## Crystals that contain iodine: elastic constant C11, volume per atom and elastic constant C12

For a first look at crystals that contain iodine, the table shows the elastic constant C11, volume per atom and elastic constant C12 of 12 of them, as calculated with MACE-MPA-0 in MACE 0.3.16.

| crystal | structure | C11 (GPa) | volume per atom (Å³) | C12 (GPa) |
|---|---|---|---|---|
| LiPb2IO6 | Fm-3m | 113.20 | 13.282 | 71 |
| Y3C2I | P-3m1 | 172.27 | 21.452 | 61 |
| Cd2AsI | R-3m | 59.70 | 28.003 | 33 |
| Ag3IBr2 | P-3m1 | 50.78 | 26.432 | 33 |
| Sc2PI3 | P4/mmm | 77.76 | 30.434 | 25 |
| BaICl | half-Heusler | 43.24 | 41.377 | 18 |
| Na2AgI3 | P-3m1 | 29.75 | 32.772 | 17 |
| Cs2AuPI6 | P4/mmm | 51.03 | 40.165 | 16 |
| Na3CuI4 | P-43m | 18.74 | 41.000 | 14 |
| Cs2AuAsI6 | P4/mmm | 50.29 | 42.796 | 14 |
| SrI2 | fluorite | 52.44 | 43.479 | 10 |
| Cs3ICl2 | P-6m2 | 17.82 | 48.310 | 9 |

The volume per atom runs from 13.282 Å³ for LiPb2IO6 up to 48.310 Å³ for Cs3ICl2. As a general tendency, the volume per atom is smaller where the elastic constant C12 is higher.

Here is one case that does not fit: the elastic constant C12 is 18 GPa for BaICl and 16 GPa for Cs2AuPI6, while the volume per atom is 41.377 Å³ for BaICl and 40.165 Å³ for Cs2AuPI6, so BaICl has the larger volume per atom of the two. The crystals that contain caesium, 3 in all, have a mean volume per atom of 43.757 Å³, while the other crystals have a mean of 30.915 Å³.